### Films with (110) faces compared by density of states near the Fermi level and mean nearest-neighbour distance

The table below lists the density of states near the Fermi level and mean nearest-neighbour distance of 17 films with (110) faces, all calculated with PBE in CP2K.

```
crystal,crystal structure,film,DOS within 0.2 eV of the Fermi level (states/eV per atom),mean nearest-neighbour distance (Å)
TiN(110),rock salt,4.5 Å,0.542,2.0631
HfTa2C3(110),–,"9 Å, Hf at the surface",0.355,2.1776
InN(110),rock salt,8.2 Å,0.273,2.2957
NiPtSi2(110),P4mm,4.6 Å,0.231,2.3613
BaNi2As2(110),C2/m,11.8 Å,0.614,2.5043
Al2NiRu(110),P4/mmm,8.4 Å,0.548,2.5052
ZnNi2Hg(110),–,"8 Å, Hg at the surface",0.615,2.5198
NiPtRu2(110),P4mm,9.5 Å,1.301,2.5612
Ru(110),fcc,9.3 Å,1.400,2.5943
Mo(110),–,"9 Å, Mo at the surface",0.955,2.6883
Pd(110),fcc,12.5 Å,2.340,2.7527
Ta(110),bcc,9.3 Å,1.322,2.7802
Zr4CuAgPt2(110),–,"9 Å, Ag at the surface",0.905,2.8117
Nb(110),bcc,18.7 Å,1.410,2.8290
ScAg(110),CsCl type,12.0 Å,1.028,2.9146
Li5Sc2(110),–,"11 Å, Sc at the surface",1.190,3.0245
NaLa2Tl3(110),–,"8 Å, La at the surface",0.627,3.3314
```

A higher density of states near the Fermi level mostly goes with a larger mean nearest-neighbour distance here, although the trend is not strict. Ru(110) goes against this: its density of states near the Fermi level is higher than that of NaLa2Tl3(110) (1.400 states/eV per atom against 0.627 states/eV per atom), yet its mean nearest-neighbour distance is smaller (2.5943 Å against 3.3314 Å). ZnNi2Hg(110) and NaLa2Tl3(110) are almost twins in density of states near the Fermi level (0.615 states/eV per atom and 0.627 states/eV per atom) but not in mean nearest-neighbour distance, where they reach 2.5198 Å and 3.3314 Å.